Crystals of space group P2_1/c that contain oxygen, calculated maximum atomic spin moment and volume per atom

Calculated maximum atomic spin moment and volume per atom for 10 crystals of space group P2_1/c that contain oxygen. Method PBE+U, program VASP. Note on mean atomic mass: derived from the formula only.

| crystal | mean atomic mass (u) | max. spin moment of an atom (μB) | volume per atom (Å³) |
|---|---|---|---|
| Cs2RbCrO3 | 64.47 | 2.9 | 23.5 |
| Rb2K2Ni2O5 | 40.59 | 2.0 | 18.2 |
| Eu2SiO4 | 56.57 | 6.7 | 14.5 |
| VAg2O3 | 52.45 | 1.1 | 14.3 |
| Cr2Fe2Bi2O9 | 51.84 | 4.2 | 14.0 |
| Sr2MnMoO6 | 42.21 | 4.6 | 13.3 |
| Sr2NiB2O6 | 31.96 | 1.8 | 12.9 |
| Ca2FeB2O6 | 23.06 | 3.7 | 12.0 |
| Mg2MnMoO6 | 29.55 | 4.5 | 10.9 |
| NbFeCo2O6 | 36.26 | 4.3 | 10.7 |

The largest volume per atom belongs to Cs2RbCrO3 (23.5 Å³) and the smallest to NbFeCo2O6 (10.7 Å³). Crystals with a higher mean atomic mass mostly have a larger volume per atom as well. Counterexample: mean atomic mass of VAg2O3 is higher than that of Rb2K2Ni2O5 (52.45 u, 40.59 u), yet the volume per atom of VAg2O3 is smaller (14.3 Å³, 18.2 Å³).